**Computed mean nearest-neighbour distance, longitudinal speed of sound and shear modulus of crystals of four elements**

Here 15 crystals of four elements appear with their mean nearest-neighbour distance, longitudinal speed of sound and shear modulus, each computed with PET-OMAD-S using UPET 0.3.1.

```
crystal     structure  mean nearest-neighbour distance (Å)  longitudinal speed of sound (km/s)  shear modulus (GPa)
LiGaInPt        F-43m                                 2.74                                 3.5                   18
AlInCu2Se4        I-4                                 2.42                                 4.2                   23
Zn2Sn2Sb3P         C2                                 2.50                                 3.8                   23
Li2AlBS4          I-4                                 2.10                                 6.4                   24
Zn2SiSnSb4        I-4                                 2.63                                 3.9                   25
Cu2HgSiS4       I-42m                                 2.23                                 4.7                   28
Ba2CaBiN       P4/mmm                                 2.82                                 3.7                   30
Al6As2PN3        P31m                                 2.04                                 6.8                   37
Mg2Cu2SnSb      P-4m2                                 2.66                                 4.5                   39
Ga6SbAs2P3         C2                                 2.41                                 5.0                   40
Al2Ga2SbN3         Cm                                 1.98                                 5.5                   41
Zr2HfSi3N8         P1                                 1.81                                 6.6                   76
TaNbMo2As8         Cm                                 2.56                                 5.3                   80
TiTa2Nb2C5         Cm                                 2.18                                 6.9                  153
Ta2NbW3C5          P1                                 2.16                                 6.2                  169
```

TiTa2Nb2C5 has the highest longitudinal speed of sound in the table, 6.9 km/s, and LiGaInPt the lowest, 3.5 km/s. A higher longitudinal speed of sound tends to go with a smaller mean nearest-neighbour distance. TiTa2Nb2C5 and Al2Ga2SbN3 go against this tendency: TiTa2Nb2C5 has the higher longitudinal speed of sound (6.9 km/s against 5.5 km/s), yet its mean nearest-neighbour distance is larger (2.18 Å against 1.98 Å). The calculations do not establish that all of these crystals can be made. Some of them are purely theoretical.